# Calculated mean nearest-neighbour distance and surface energy for films with (110) faces

Listed are 6 films with (110) faces with their mean nearest-neighbour distance and surface energy, all calculated with CHGNet 0.3.0 as implemented in the chgnet package.

| crystal | crystal structure | film | mean nearest-neighbour distance (Å) | surface energy (J/m²) |
|---|---|---|---|---|
| ZrNiSn(110) | half-Heusler | 4.3 Å | 2.5816 | 1.12 |
| GaP(110) | zinc blende | 17.3 Å | 2.3628 | 0.41 |
| Pd(110) | fcc | 12.5 Å | 2.7293 | 1.21 |
| ZnBeO2(110) | I-42d | 6.0 Å | 1.6761 | 0.81 |
| Mo(110) | bcc | 6.7 Å | 2.6737 | 1.95 |
| ScAlGaN3(110) | I4mm | 8.6 Å | 2.0340 | 0.33 |

In general, the mean nearest-neighbour distance is larger where the surface energy is higher. The tendency does not hold for ZnBeO2(110) and GaP(110). With a higher surface energy (0.81 J/m² against 0.41 J/m²), ZnBeO2(110) still has a smaller mean nearest-neighbour distance (1.6761 Å against 2.3628 Å). Among these crystals, the largest mean nearest-neighbour distance belongs to Pd(110) and the smallest mean nearest-neighbour distance to ZnBeO2(110).